**Calculated minimum optical phonon frequency and heat capacity at 300 K for crystals of three elements**

Table lists 11 crystals of three elements with minimum optical phonon frequency and heat capacity at 300 K, calculated with PET-OMAD-S in UPET 0.3.1.

```
crystal                min. optical phonon at Γ (cm⁻¹)  isobaric heat capacity at 300 K (J/(K·mol of atoms))
BaAuAs (P6_3/mmc)                                50.31                                                 24.99
Cd3SnS4 (P4/mmm)                                 41.95                                                 24.73
NaInSe2 (R-3m)                                   92.90                                                 24.72
AlIn4As5 (I-4m2)                                 42.51                                                 23.57
Lu3InC (Pm-3m)                                   82.86                                                 23.19
ZrPdSi (half-Heusler)                           225.03                                                 23.19
HfRuSi (Pnma)                                    88.33                                                 22.86
Al2NiRu (Heusler)                               214.76                                                 22.32
MgNi3C (Pm-3m)                                  157.20                                                 21.10
TaW2N3 (R32)                                    158.63                                                 20.23
ScAlN2 (P-4m2)                                  267.30                                                 17.36
```

Crystals with a higher minimum optical phonon frequency mostly have a lower heat capacity at 300 K. ZrPdSi and MgNi3C go against the trend. Minimum optical phonon frequency: 225.03 cm⁻¹ and 157.20 cm⁻¹. Heat capacity at 300 K: 23.19 J/(K·mol of atoms) and 21.10 J/(K·mol of atoms), so the heat capacity at 300 K of ZrPdSi is higher. One more deviation concerns NaInSe2 and Lu3InC. Of the two, NaInSe2 has the higher minimum optical phonon frequency, 92.90 cm⁻¹ to 82.86 cm⁻¹. Its heat capacity at 300 K (24.72 J/(K·mol of atoms)) is nevertheless higher than that of Lu3InC (23.19 J/(K·mol of atoms)).